## Debye temperature and shear modulus of crystals that contain zinc, calculated values

Calculations with PBE in VASP supply the Debye temperature and shear modulus of the 10 crystals that contain zinc shown below. The column of mean atomic mass is derived from the chemical formulae rather than from the calculations.

| crystal | structure | mean atomic mass (u) | elastic Debye temperature (K) | shear modulus (GPa) |
|---|---|---|---|---|
| MgZnO2 | Cm | 30 | 475.11 | 44.3 |
| Zn3CdS4 | P-43m | 55 | 309.21 | 28.1 |
| Zn2SeO | Cmmm | 56 | 286.10 | 26.1 |
| TiZn | R-3m | 57 | 355.55 | 42.6 |
| Zn3Mo | Cu3Au type | 73 | 407.16 | 75.2 |
| ZnGa2Se4 | I-4 | 74 | 246.85 | 23.6 |
| Ba2ZnHgO4 | P4/mmm | 76 | 230.00 | 22.3 |
| ZnHgS2 | P6_3mc | 83 | 225.11 | 21.8 |
| Zn2TeSe | P-4m2 | 84 | 239.27 | 24.4 |
| Zn6Te4SeS | C222 | 84 | 237.75 | 24.0 |

A tendency is apparent: the shear modulus is mostly higher in those crystals where the Debye temperature is higher. The tendency does not hold for MgZnO2 and Zn3Mo. With a Debye temperature of 475.11 K, MgZnO2 lies above Zn3Mo at 407.16 K, yet the shear modulus of MgZnO2 is lower, with 44.3 GPa against 75.2 GPa. At the upper end of the range in shear modulus stands Zn3Mo, with 75.2 GPa. At the lower end stands ZnHgS2, with 21.8 GPa. Taking separately the 4 crystals that contain selenium, one obtains a mean shear modulus of 24.5 GPa. The remaining crystals give 39.0 GPa.